Calculations with PET-OMat-S in UPET 0.3.1 gave the surface energy and mean nearest-neighbour distance of the 19 films with (11-20) faces shown below.

```
crystal            crystal structure    film  surface energy (J/m²)  mean nearest-neighbour distance (Å)
Y(11-20)                         hcp   9.0 Å                  0.920                                 3.46
CaGa2(11-20)                P6_3/mmc   6.8 Å                  0.764                                 2.84
NaYbS2(11-20)                   R-3m   3.9 Å                  0.612                                 2.59
BaZrS3(11-20)                   P3m1   8.9 Å                  0.040                                 2.58
RhRu(11-20)                     R-3m   5.3 Å                  2.622                                 2.57
Al3BiSbAs(11-20)                P3m1   4.3 Å                  0.392                                 2.56
CoAg(11-20)                     R-3m   4.1 Å                  1.206                                 2.50
PdPtSi4(11-20)                  R-3m   6.5 Å                  0.925                                 2.50
CoRh(11-20)                     R-3m   3.9 Å                  2.275                                 2.46
ZnHgS2(11-20)                    R3m   8.1 Å                  0.206                                 2.36
Zn2SeS(11-20)                   P3m1   9.9 Å                  0.307                                 2.36
CoNiSi2Ge2(11-20)                R3m   5.8 Å                  1.178                                 2.36
KBiO3(11-20)                    R-3c  12.1 Å                  0.627                                 2.22
BeGeAsP(11-20)                   R3m   3.8 Å                  0.597                                 2.21
La3LuO6(11-20)                  P3m1   3.9 Å                  0.806                                 2.19
TaN(11-20)                   WC type  13.2 Å                  2.564                                 2.18
BeSiP2(11-20)                    R3m   7.2 Å                  0.928                                 2.16
MgZnO2(11-20)                   P3m1   8.2 Å                  1.129                                 1.95
CdGeN2(11-20)                   P3m1   9.8 Å                  0.460                                 1.93
```

The surface energy ranges from 0.040 J/m² for BaZrS3(11-20) to 2.622 J/m² for RhRu(11-20). Knowing the mean nearest-neighbour distance of a crystal in this table says little about its surface energy.